The table lists the density of states near the Fermi level and work function of 10 films that contain nickel. All values were calculated with PBE in CP2K. The structures were relaxed with a different method, PBEsol, before these calculations.

| crystal | crystal structure | film | DOS within 0.2 eV of the Fermi level (states/eV per atom) | work function (eV) |
|---|---|---|---|---|
| In2Ni3Bi2(001) | C2/m | 15.4 Å | 0.505 | 3.8 |
| Al3NiRu2(010) | Cmmm | 18.5 Å | 0.353 | 4.8 |
| NiPtSiGe(100) | Pmn2_1 | 5.2 Å | 0.460 | 4.6 |
| AlNi(11-20) | R-3m | 9.5 Å | 0.588 | 4.2 |
| Ti2NiPtSi2(010) | P2_1/m | 5.6 Å | 0.972 | 4.4 |
| Zn4Ni3Ag(010) | Cmmm | 6.0 Å | 0.526 | 4.5 |
| TiNi(010) | P2_1/m | 11.9 Å | 0.947 | 4.3 |
| TiNiSiGe(100) | Pmn2_1 | 7.6 Å | 0.487 | 4.2 |
| Ni2CuSn(100) | Ama2 | 8.5 Å | 0.669 | 4.7 |
| NiCu4(10-11) | R-3m | 6.5 Å | 0.596 | 4.6 |

At one end of the density of states near the Fermi level column stands Ti2NiPtSi2(010) with 0.972 states/eV per atom. At the other end stands Al3NiRu2(010) with 0.353 states/eV per atom. The density of states near the Fermi level and the work function show no clear relation in this table. Splitting the table helps here. The 3 crystals that contain titanium have a mean density of states near the Fermi level of 0.802 states/eV per atom, the others one of 0.528 states/eV per atom.